For 14 crystals of space group I-42d that contain selenium, the lattice parameter a and formation energy were computed with PET-OMAD-S using UPET, and the results are collected in the following table. The column of mean atomic mass is given for reference and follows from the formula alone.

| crystal | a (Å) | formation energy (eV/atom) | mean atomic mass (u) |
|---|---|---|---|
| Mg2SeS | 5.7952 | -1.313 | 39.9 |
| LiAlSe2 | 5.8350 | -1.054 | 48.0 |
| Be2TeSe | 5.3750 | -0.558 | 56.1 |
| Zn2SeS | 5.4959 | -0.746 | 60.4 |
| AlCuSe2 | 5.5604 | -0.597 | 62.1 |
| LiInSe2 | 5.9539 | -0.839 | 69.9 |
| GaCuSe2 | 5.5736 | -0.455 | 72.8 |
| MgCdSe2 | 6.0020 | -0.887 | 73.7 |
| CuAsSe2 | 5.6505 | 0.022 | 74.1 |
| LiTlSe2 | 5.9707 | -0.587 | 92.3 |
| InAgSe2 | 6.0718 | -0.365 | 95.2 |
| AlAuSe2 | 5.8477 | -0.421 | 95.5 |
| TlAgSe2 | 6.1095 | -0.148 | 117.5 |
| Hg2TeSe | 6.3315 | -0.164 | 151.9 |

The mean atomic masses roughly follow the lattice parameters a, with the higher mean atomic masses found mostly among the crystals of larger lattice parameter a. A counterexample is Mg2SeS, whose lattice parameter a (5.7952 Å) is larger than that of Zn2SeS (5.4959 Å) but whose mean atomic mass (39.9 u) is lower than the value for Zn2SeS (60.4 u). Averaged over the 3 crystals that contain copper, the lattice parameter a is 5.5948 Å. For the remaining crystals the mean is 5.8898 Å. A comparison of LiAlSe2 and AlAuSe2 shows that a similar lattice parameter a (5.8350 Å, 5.8477 Å) does not imply a similar mean atomic mass (48.0 u, 95.5 u).